Maximum atomic spin moment, density of states near the Fermi level and distance to the site's neighbours of point defects in crystals that contain manganese

Below are the maximum atomic spin moment, density of states near the Fermi level and distance to the site's neighbours for 8 point defects in crystals that contain manganese, calculated with PBE as implemented in GPAW 26.7.0.

| crystal | crystal structure | defect | max. spin moment of an atom (μB) | DOS within 0.4 eV of the Fermi level (states/eV per atom) | mean distance to neighbours (Å) |
|---|---|---|---|---|---|
| CaMnSi | P4/nmm | 25% Fe | 2.16 | 0.66 | 2.38 |
| Mn2P | P-62m | 11.1% Se | 2.71 | 0.87 | 2.52 |
| MnSn2 | I4/mcm | 25% Mo | 2.74 | 0.67 | 2.84 |
| Mn2As | P4/nmm | Bi-doped, cell of 24 atoms | 3.06 | 0.71 | 2.74 |
| MnZn | CsCl type | Ga-doped, cell of 32 atoms | 3.27 | 0.65 | 2.62 |
| MnCu2SnS4 | I-42m | 25% Br | 3.90 | 0.29 | 2.80 |
| MnS | rock salt | Se-doped, cell of 32 atoms | 4.04 | 0.54 | 2.63 |
| MnCrTl2Cl6 | P4/mmm | 8.33% O | 4.33 | 0.22 | 1.85 |

The distance to the site's neighbours is largest for MnSn2 with 25% Mo, at 2.84 Å, and smallest for MnCrTl2Cl6 with 8.33% O, at 1.85 Å. Comparing the density of states near the Fermi level with the distance to the site's neighbours row by row, no consistent pattern shows up.